Here are 9 indium-doped crystals. The density of states near the Fermi level and substitution energy in each row come from r2SCAN calculations run in VASP.

| crystal | crystal structure | defect | DOS within 0.4 eV of the Fermi level (states/eV per atom) | substitution energy (eV) |
|---|---|---|---|---|
| Ag4SnBi | F-43m | In-doped, cell of 24 atoms | 0.32 | -0.23 |
| TiAg | P4/nmm | In-doped, cell of 32 atoms | 0.56 | -0.22 |
| RhSn2 | I4/mcm | In-doped, cell of 24 atoms | 0.36 | -0.13 |
| Ba3Al3Ga2 | P6_3/mmc | In-doped, cell of 32 atoms | 0.40 | 0.04 |
| SrHg | CsCl type | In-doped, cell of 32 atoms | 0.64 | 0.06 |
| ScAgSn | P-62m | In-doped, cell of 27 atoms | 0.29 | 0.23 |
| HfZn2 | cubic Laves | In-doped, cell of 24 atoms | 0.81 | 0.25 |
| Ti2Ga | P6_3/mmc | In-doped, cell of 36 atoms | 0.98 | 1.00 |
| CaCu2O3 | Pmmn | In-doped, cell of 48 atoms | 0.31 | 3.11 |

The density of states near the Fermi level ranges from 0.29 states/eV per atom for In-doped ScAgSn up to 0.98 states/eV per atom for In-doped Ti2Ga. No clear link between the density of states near the Fermi level and the substitution energy shows up in these rows. The 3 crystals that contain tin have a mean density of states near the Fermi level of 0.32 states/eV per atom. The others average 0.62 states/eV per atom. The energies are for neutral defects, and the reference for added or removed atoms is the pure elements.